Lattice parameter a and shear modulus of crystals with the spinel structure

We calculate the lattice parameter a and shear modulus of 12 crystals with the spinel structure with SevenNet-l3i5, running SevenNet 0.13.0, and collect the results in this table. The calculations do not produce the mean atomic mass. We compute it from the formula.

| crystal | mean atomic mass (u) | a (Å) | shear modulus (GPa) |
|---|---|---|---|
| Cr2GeO4 | 34 | 8.7762 | 15 |
| Mn2NiTe4 | 97 | 11.0103 | 18 |
| Al2CuSe4 | 62 | 10.5483 | 21 |
| Cr2CdS4 | 49 | 10.3257 | 27 |
| Mn2NiSe4 | 69 | 10.2115 | 28 |
| Mn2SiO4 | 29 | 8.5213 | 44 |
| MnGa2O4 | 37 | 8.5829 | 50 |
| Mn2GeO4 | 35 | 8.6846 | 52 |
| ZnIn2O4 | 51 | 9.0609 | 57 |
| MgGa2O4 | 33 | 8.4551 | 70 |
| MgAl2O4 | 20 | 8.1711 | 95 |
| ZnAl2O4 | 26 | 8.1772 | 96 |

As a rule, though not without exceptions, the shear modulus is lower where the lattice parameter a is larger. Cr2CdS4 and Cr2GeO4 run against this tendency: Cr2CdS4 has the larger lattice parameter a (10.3257 Å against 8.7762 Å), yet its shear modulus is higher (27 GPa against 15 GPa). One more exception comes from ZnIn2O4 and Mn2SiO4. Although ZnIn2O4 has the larger lattice parameter a, 9.0609 Å compared with 8.5213 Å, its shear modulus of 57 GPa is higher than the 44 GPa of Mn2SiO4. Cr2GeO4 shows the lowest shear modulus (15 GPa), while ZnAl2O4 shows the highest (96 GPa). The mean shear modulus is 60 GPa among the 8 crystals that contain oxygen and 24 GPa among the others. Cr2GeO4 and Mn2GeO4 match closely in lattice parameter a (8.7762 Å against 8.6846 Å) and still differ clearly in shear modulus (15 GPa against 52 GPa).